**A table of minimum direct gaps for crystals of three elements**

Here we look at 11 crystals of three elements. Their minimum direct gaps, given in the table, come from calculations with LDA carried out in the unnamed plane-wave code. Before these calculations, the structures were relaxed with PBE, a different method. Unlike the other columns, the mean atomic mass needs no calculation of this kind, since it follows from the formula.

| crystal | structure | mean atomic mass (u) | minimum direct gap (eV) |
|---|---|---|---|
| LiNO3 | R-3c | 14 | 3.3 |
| NaNO3 | R-3c | 17 | 3.2 |
| AgNO3 | R-3c | 34 | 1.8 |
| Ti3Se2O4 | C2 | 41 | 1.3 |
| TiSi3C4 | P3m1 | 23 | 1.3 |
| HfSi3C4 | P3m1 | 39 | 1.1 |
| ZnSnO3 | R3c | 46 | 1.0 |
| ZrSi3C4 | P3m1 | 28 | 0.9 |
| AlIn2P3 | P3m1 | 58 | 0.8 |
| Ga3As2P | Imm2 | 65 | 0.4 |
| AlIn2N3 | P3m1 | 50 | 0.2 |

Of all the crystals in the table, LiNO3 has the largest minimum direct gap, 3.3 eV, and AlIn2N3 the smallest, 0.2 eV. As a rule, though not without exceptions, a larger minimum direct gap goes together with a lower mean atomic mass in this table. A case that runs against it is Ti3Se2O4, whose minimum direct gap of 1.3 eV exceeds the 0.9 eV of ZrSi3C4, while its mean atomic mass of 41 u is higher than the value for ZrSi3C4, 28 u. Along TiSi3C4 1.3 eV, ZrSi3C4 0.9 eV, HfSi3C4 1.1 eV, where only one element is exchanged for its neighbour in the same group, the minimum direct gap changes direction along the way.